The ionisation energy, electron affinity and band gap shown here were calculated for 10 films that contain silicon with GPAW at the PBEsol+D3(BJ) level. All structures were taken from an earlier relaxation with PBEsol.

```
crystal	crystal structure	film	ionisation energy (eV)	electron affinity (eV)	band gap (eV)
SiC(10-10)	P6_3mc	10.7 Å, H-capped	4.9	2.35	2.5
MgSiAs2(11-20)	P3m1	8.0 Å	4.9	4.31	0.6
Si2GeC(010)	Cm	6.8 Å	5.0	4.69	0.3
Si3SnC4(11-20)	P3m1	8.0 Å	5.0	4.73	0.3
ZnSiN2(11-20)	P3m1	4.6 Å	5.6	4.48	1.2
SiGeO4(100)	C2/m	13.1 Å	6.2	5.99	0.2
Si3N4(0001)	P6_3/m	5.8 Å	6.2	3.88	2.3
SnSiO4(100)	Pmn2_1	7.4 Å	6.5	5.90	0.6
ZnSiO3(100)	C2/m	5.9 Å	6.9	4.31	2.6
SiO2(0001)	P3_221	5.5 Å	8.0	4.34	3.7
```

No crystal in the table exceeds the band gap of SiO2(0001), 3.7 eV, and none falls below that of SiGeO4(100), 0.2 eV. Crystals with larger band gaps mostly have smaller electron affinities. SiO2(0001) and Si3N4(0001) go against this. SiO2(0001) has the larger band gap (3.7 eV against 2.3 eV), yet its electron affinity, 4.34 eV, is larger than that of Si3N4(0001), 3.88 eV.